Calculated maximum gap near the Fermi level and maximum atomic spin moment of point defects in crystals that contain bromine

For 9 point defects in crystals that contain bromine, this entry gives maximum gap near the Fermi level and maximum atomic spin moment as obtained from HSE06@PBE calculations in GPAW. All structures were first relaxed with PBE+D3(BJ).

| crystal | crystal structure | defect | max. gap near the Fermi level (eV) | max. spin moment of an atom (μB) |
|---|---|---|---|---|
| BeBr2 | Ibam | Br interstitial, cell of 31 atoms | 3.983 | 0.303 |
| MgBr2 | CdI2 type | Se-doped, −0.5% biaxial strain in the (0001) plane, cell of 27 atoms | 3.487 | 0.323 |
| ZrHfBr8 | P2 | Br vacancy (site 4 of 4), cell of 29 atoms | 2.806 | 0.305 |
| BiSBr | Pnma | Sn-doped, cell of 24 atoms | 1.295 | 0.187 |
| BiSbBr6 | R3 | Si-doped, cell of 32 atoms | 1.225 | 0.252 |
| SbSBr | Pnma | Sb vacancy, cell of 23 atoms | 1.109 | 0.135 |
| PdBr2 | C2/c | 4.17% Te | 1.059 | 0.224 |
| GaSBr | Pmmn | Ga vacancy, cell of 23 atoms | 1.050 | 0.178 |
| SiPBr | Ima2 | Te-doped, cell of 30 atoms | 0.868 | 0.176 |

- In most cases, a crystal whose maximum gap near the Fermi level is larger also has a larger maximum atomic spin moment.
- The Sb vacancy in SbSBr runs against this tendency: its maximum gap near the Fermi level of 1.109 eV is larger than that of the Ga vacancy in GaSBr (1.050 eV), yet its maximum atomic spin moment, 0.135 μB, is smaller than the 0.178 μB of the Ga vacancy in GaSBr.
- Averaged over the 3 crystals that contain sulfur, the maximum atomic spin moment is 0.167 μB, against 0.264 μB for the rest.
- In this set the maximum atomic spin moment is largest for Se-doped MgBr2 (0.323 μB) and smallest for the Sb vacancy in SbSBr (0.135 μB).